I calculated the volume per atom and density of 17 crystals of space group P-6m2 that contain nitrogen with LDA. The program used was GPAW. The results are collected in the table.

```
crystal,volume per atom (Å³),density (g/cm³)
TiMoN2,9.3,7.7
WMoN2,9.8,13.1
TaMo2N3,9.9,11.6
TaMoN2,9.9,12.7
TiNb2N3,10.0,7.6
TiTa2N3,10.1,12.4
NbW2CN2,10.1,13.8
Nb2MoN3,10.1,8.8
TaNb2N3,10.4,10.9
B3AsN2,11.8,3.2
AlBN2,11.8,2.3
Sc5GaN6,12.4,4.2
GaBPN,14.7,3.6
AlBAsN,14.8,3.5
Y5GaN6,15.5,5.3
AlBSbN,19.0,3.8
La2ZrS2N2,19.5,5.6
```

The volume per atom and the density seem to move in opposite directions. There may be exceptions to this. Comparing La2ZrS2N2 and AlBN2 shows an exception. The volume per atom is larger for La2ZrS2N2 (19.5 Å³) than for AlBN2 (11.8 Å³). The density, however, is higher for La2ZrS2N2 (5.6 g/cm³) than for AlBN2 (2.3 g/cm³). Density is the mean atomic mass over the volume per atom. For La2ZrS2N2, the volume per atom is larger than for AlBN2. However, the mean atomic mass of La2ZrS2N2 is 65.9 u, while that of AlBN2 is only 16.5 u. This higher mass makes La2ZrS2N2 the denser of the two.